# Films with (100) faces that contain phosphorus: ionisation energy, minimum direct gap, mean nearest-neighbour distance and electron affinity

For this report, 19 films with (100) faces that contain phosphorus were studied. Their ionisation energy, minimum direct gap, mean nearest-neighbour distance and electron affinity, as calculated with r2SCAN in VASP 6.6.1, are shown in the table.

<table>
<tr><th>crystal</th><th>crystal structure</th><th>film</th><th>ionisation energy (eV)</th><th>minimum direct gap (eV)</th><th>mean nearest-neighbour distance (Å)</th><th>electron affinity (eV)</th></tr>
<tr><td>BiPO4(100)</td><td>Cmcm</td><td>10.5 Å</td><td>7.64</td><td>3.791</td><td>1.6731</td><td>3.95</td></tr>
<tr><td>Al5AsP4(100)</td><td>Imm2</td><td>3.9 Å</td><td>6.21</td><td>2.710</td><td>2.2928</td><td>3.63</td></tr>
<tr><td>Al2InP3(100)</td><td>Imm2</td><td>4.0 Å</td><td>6.11</td><td>2.603</td><td>2.3206</td><td>3.58</td></tr>
<tr><td>Al2AsP(100)</td><td>Pmn2_1</td><td>7.9 Å</td><td>5.94</td><td>2.181</td><td>2.3488</td><td>3.76</td></tr>
<tr><td>Al5As3P2(100)</td><td>I-4m2</td><td>7.9 Å</td><td>5.74</td><td>1.997</td><td>2.3742</td><td>4.19</td></tr>
<tr><td>In3As2P(100)</td><td>Imm2</td><td>4.3 Å</td><td>5.42</td><td>1.987</td><td>2.5331</td><td>3.48</td></tr>
<tr><td>AlInAsP(100)</td><td>Pmn2_1</td><td>8.2 Å</td><td>5.65</td><td>1.766</td><td>2.4114</td><td>3.92</td></tr>
<tr><td>B3P2N(100)</td><td>Imm2</td><td>9.0 Å</td><td>5.86</td><td>1.752</td><td>1.6676</td><td>4.47</td></tr>
<tr><td>Ga2In3P5(100)</td><td>I-4m2</td><td>8.0 Å</td><td>5.41</td><td>1.635</td><td>2.4335</td><td>3.93</td></tr>
<tr><td>Al2PN(100)</td><td>P-4m2</td><td>8.9 Å</td><td>4.91</td><td>1.599</td><td>2.0276</td><td>3.95</td></tr>
<tr><td>Al3As2P(100)</td><td>I-4m2</td><td>10.0 Å</td><td>5.68</td><td>1.452</td><td>2.3906</td><td>4.49</td></tr>
<tr><td>Ga5As2P3(100)</td><td>C2</td><td>17.5 Å</td><td>4.96</td><td>1.391</td><td>2.3959</td><td>3.64</td></tr>
<tr><td>Ga5As3P2(100)</td><td>Imm2</td><td>7.9 Å</td><td>5.36</td><td>1.387</td><td>2.3660</td><td>3.97</td></tr>
<tr><td>Ga2InAs2P(100)</td><td>Imm2</td><td>6.1 Å</td><td>5.37</td><td>1.152</td><td>2.4127</td><td>4.65</td></tr>
<tr><td>Al2BAsP2(100)</td><td>I-4m2</td><td>7.3 Å</td><td>5.14</td><td>1.059</td><td>2.1813</td><td>4.74</td></tr>
<tr><td>Ga5P4N(100)</td><td>Imm2</td><td>5.6 Å</td><td>5.53</td><td>1.058</td><td>2.1688</td><td>4.69</td></tr>
<tr><td>AlInP2(100)</td><td>P-4m2</td><td>6.0 Å</td><td>5.54</td><td>1.014</td><td>2.4215</td><td>4.79</td></tr>
<tr><td>Ga3Sb2P(100)</td><td>Imm2</td><td>6.2 Å</td><td>5.06</td><td>0.810</td><td>2.4505</td><td>4.71</td></tr>
<tr><td>Al4InSb4P(100)</td><td>I-4</td><td>14.4 Å</td><td>5.13</td><td>0.731</td><td>2.5746</td><td>4.48</td></tr>
</table>

Looking at the ionisation energy, the two ends of the range are BiPO4(100) with 7.64 eV and Al2PN(100) with 4.91 eV. As a rough trend, the ionisation energy is higher for crystals whose minimum direct gap is larger. Al2PN(100) and AlInP2(100) go against this tendency. Al2PN(100) has the larger minimum direct gap of the two (1.599 eV against 1.014 eV), but its ionisation energy (4.91 eV) is lower than that of AlInP2(100) (5.54 eV).